The following entries cover 12 crystals of space group P-3m1 that contain carbon. Their density of states near the Fermi level and lattice parameter a are calculated values, obtained with PBEsol in VASP.

```
crystal   DOS within 0.2 eV of the Fermi level (states/eV per atom)   a (Å)
HfNb2C3                                                        0.30  3.1822
Ge2C                                                           0.21  3.3850
Nb4BP2C                                                        0.26  3.2930
Nb2C                                                           0.48  3.1081
TiNbAlC                                                        0.30  3.0632
LiAuB2C2                                                       0.26  2.7085
Nb4Al2CN                                                       0.40  3.0517
TiAlMoC                                                        0.31  3.0216
NaInB2C2                                                       0.24  2.8231
Nb4BTe2C                                                       0.52  3.4346
Hf2TiCN2                                                       0.33  3.1545
ZrHf2CN2                                                       0.27  3.2196
```

Sorting the crystals by density of states near the Fermi level leaves the lattice parameter a without any clear pattern. A mean density of states near the Fermi level of 0.38 states/eV per atom is found for the 6 crystals that contain niobium, and one of 0.27 states/eV per atom for the remainder. The density of states near the Fermi level ranges from 0.21 states/eV per atom for Ge2C to 0.52 states/eV per atom for Nb4BTe2C.